**Distance to the site's neighbours and change in volume per atom of lead-doped crystals**

The values of distance to the site's neighbours and change in volume per atom in this table are calculated, not measured. They come from LDA runs in the unnamed code for 10 lead-doped crystals.

| crystal | crystal structure | defect | mean distance to neighbours (Å) | change in volume (%) |
|---|---|---|---|---|
| BaTiO3 | Amm2 | Pb-doped, cell of 40 atoms | 2.7876 | −0.25 |
| Nb3In | Pm-3n | Pb-doped, cell of 32 atoms | 2.9430 | 0.36 |
| TiTl4SnF12 | P-3m1 | Pb-doped, cell of 36 atoms | 2.8897 | 0.54 |
| PtSn2 | fluorite | Pb-doped, cell of 24 atoms | 2.8591 | 0.66 |
| In2AsP | P3m1 | Pb-doped, cell of 36 atoms | 2.7133 | 1.21 |
| ScInCdO4 | R3m | Pb-doped, cell of 28 atoms | 2.3175 | 1.95 |
| GaAs | wurtzite | Pb-doped, cell of 48 atoms | 2.6904 | 2.11 |
| AlGaInAs3 | Cm | Pb-doped, cell of 36 atoms | 2.7187 | 2.44 |
| Ti2NbVO8 | Cm | Pb-doped, cell of 36 atoms | 2.4043 | 3.83 |
| KCoO2 | P4/nmm | Pb-doped, cell of 32 atoms | 2.0650 | 5.56 |

Of all entries, Pb-doped KCoO2 shows the largest change in volume per atom (5.56 %). The smallest change in volume per atom belongs to Pb-doped BaTiO3 (−0.25 %). The distance to the site's neighbours tends to fall as the change in volume per atom rises. Some crystals do not follow this. Compare Pb-doped TiTl4SnF12 with Pb-doped BaTiO3. The change in volume per atom of Pb-doped TiTl4SnF12 is larger, at 0.54 % versus −0.25 %. Its distance to the site's neighbours, at 2.8897 Å versus 2.7876 Å, is larger all the same. The mean change in volume per atom is 2.77 % for the 4 crystals that contain oxygen. It is 1.22 % for the remaining ones.